The band gaps shown for these 8 crystals of space group Cm that contain arsenic are calculated values, obtained with rSCAN in GPAW. All geometries had first been relaxed with PBE, a different method from the one used here. The mean atomic mass is not a calculated result. It follows directly from the chemical formula.

| crystal | mean atomic mass (u) | band gap (eV) |
|---|---|---|
| Al2AsP | 40 | 1.83 |
| GaIn2As3 | 87 | 0.00 |
| Ca4LiGaAs4 | 54 | 0.52 |
| AlGaAsP | 51 | 1.58 |
| Al3Ga2Sb3As2 | 74 | 0.72 |
| Al3Ga3Bi2Sb3As | 96 | 0.29 |
| Al3Ga2As3P2 | 51 | 1.75 |
| Al3Ga2Sb2As3 | 69 | 0.83 |

Where the mean atomic mass is higher, the band gap is usually smaller. The rule does not hold for every pair. Al3Ga2Sb3As2 has a higher mean atomic mass than Ca4LiGaAs4 (74 u against 54 u), yet a larger band gap (0.72 eV against 0.52 eV).